Calculations with LDA in CP2K give the mean nearest-neighbour distance and band gap listed below for 15 crystals that contain sulfur.

```
crystal        structure  mean nearest-neighbour distance (Å)  band gap (eV)
Sn2Pb3Te3S2         Imm2                                2.961          0.000
Pb4Se3S             Imma                                2.944          0.000
Pb4SeS3             R-3m                                2.918          0.000
Sb4SeS              P3m1                                2.837          0.000
SbAs2Te2S          P-3m1                                2.830          0.000
CdS            rock salt                                2.690          0.000
Ge3SnS4             Pmmm                                2.662          0.000
SnS2               Fd-3m                                2.551          0.913
Mg5TeS4             I4/m                                2.538          1.798
CdS          zinc blende                                2.512          0.860
Mo3Se5S               Cm                                2.453          0.727
Mo4Te2SeS5            Pm                                2.449          0.196
Zn4HgSe2S3           R3m                                2.350          0.167
AlSiS               R-3m                                2.311          0.722
AlAgS2             I-42d                                2.304          1.792
```

Although the mean nearest-neighbour distance of Mg5TeS4 (2.538 Å) is close to that of CdS (zinc blende) (2.512 Å), their band gap differs clearly: 1.798 eV against 0.860 eV. The table shows a tendency for the band gap to be smaller in crystals whose mean nearest-neighbour distance is larger.

An exception is found in SnS2 and Zn4HgSe2S3: although the mean nearest-neighbour distance of SnS2 is larger (2.551 Å against 2.350 Å), its band gap is larger than that of Zn4HgSe2S3 (0.913 eV against 0.167 eV). Separating the 3 crystals that contain lead from the rest gives a mean band gap of 0.000 eV for the former and 0.598 eV for the latter.

Whether all of these crystals can actually be made is not settled by calculations of this kind, and some exist only on paper.